The numbers below are calculated, not measured: volume per atom and density for 9 crystals that contain sulfur, obtained with LDA in VASP 6.6.1. The mean atomic mass column needs no calculation at all, since the formula fixes it.

| crystal | structure | volume per atom (Å³) | density (g/cm³) | mean atomic mass (u) |
|---|---|---|---|---|
| MgS | Imm2 | 21.80 | 2.1 | 28.18 |
| Ti2CS | P6_3/mmc | 11.83 | 4.9 | 34.95 |
| MnS | CsCl type | 16.56 | 4.4 | 43.50 |
| ZnS | P6_3/mmc | 18.54 | 4.4 | 48.72 |
| ZnS | wurtzite | 18.81 | 4.3 | 48.72 |
| Zn3CdS4 | P-43m | 19.89 | 4.6 | 54.60 |
| Sb2S3 | Pnma | 22.69 | 5.0 | 67.94 |
| TaS2 | CdI2 type | 17.94 | 7.6 | 81.69 |
| TlAgS2 | P-4m2 | 24.07 | 6.5 | 94.09 |

In this set, TaS2 has the highest density, 7.6 g/cm³, and MgS the lowest, 2.1 g/cm³. Density and mean atomic mass broadly move in the same direction in this set: a higher density tends to come with a higher mean atomic mass. Ti2CS and ZnS (P6_3/mmc) go against the trend. The density is higher for Ti2CS (4.9 g/cm³ versus 4.4 g/cm³), but the mean atomic mass of Ti2CS (34.95 u) is lower than that of ZnS (P6_3/mmc) (48.72 u). Why is ZnS (P6_3/mmc) less dense than Ti2CS when its atoms are heavier? Each atom takes up more space, 18.54 Å³ against 11.83 Å³, and that more than makes up for the extra mass.